### Films that contain nitrogen compared by mean nearest-neighbour distance and work function

For this exercise we calculated the mean nearest-neighbour distance and work function of 9 films that contain nitrogen with PBE, using VASP 6.6.1, and collected the results in the table.

| crystal | crystal structure | film | mean nearest-neighbour distance (Å) | work function (eV) |
|---|---|---|---|---|
| Ti4NbN5(100) | I4/m | 6.8 Å | 2.0028 | 2.99 |
| TiNbCN(11-20) | R3m | 6.2 Å | 2.0510 | 3.75 |
| TiNb2CN2(10-10) | P-3m1 | 10.7 Å | 2.0602 | 4.01 |
| Ta2Nb2PN3(010) | – | 12 Å, P at the surface | 2.0833 | 4.90 |
| HfTi2N3(110) | – | 9 Å, Hf at the surface | 2.1044 | 3.74 |
| ScN(110) | rock salt | 8.0 Å | 2.1652 | 3.17 |
| Y3Sc5In2N10(100) | – | 8 Å, In at the surface | 2.1816 | 4.44 |
| ZrHfN(010) | Cmmm | 7.7 Å | 2.2206 | 3.31 |
| Hf3CN2(100) | C2/m | 4.9 Å | 2.2304 | 3.76 |

The work function does not follow the mean nearest-neighbour distance in any recognisable way in this set. No crystal in the table exceeds Ta2Nb2PN3(010) in work function (4.90 eV), and none falls below Ti4NbN5(100) (2.99 eV).